Crystals of space group P3m1: calculated elastic constant C33 and maximum zone-centre phonon frequency without LO shift

Using LDA within SIESTA, we calculated the elastic constant C33 and maximum zone-centre phonon frequency without LO shift of 15 crystals of space group P3m1. The results are collected in the table.

```
crystal    C33 (GPa)  max. phonon at Γ, no LO shift (cm⁻¹)
CdGeSe         91.90                                   177
Pb3TeSeS       81.90                                   201
Ga2InSb3       95.31                                   217
Zn2TeSe       111.92                                   228
In4Se3S        49.11                                   272
Mg3Te2Se       67.02                                   313
ZnPbS2         81.21                                   324
HfSnSe3S       55.00                                   329
MgPbS2         79.11                                   335
Ga4TeSeS2      43.27                                   339
NaLi5As2       73.95                                   451
Al4Se3S        38.23                                   478
GaInAsN       190.81                                   553
GaInN2        318.28                                   668
MgGeN2        283.77                                   821
```

Among the crystals considered, GaInN2 has the highest elastic constant C33 (318.28 GPa), while Al4Se3S has the lowest (38.23 GPa). A comparison of the maximum zone-centre phonon frequency without LO shift with the elastic constant C33 yields no discernible pattern across this set.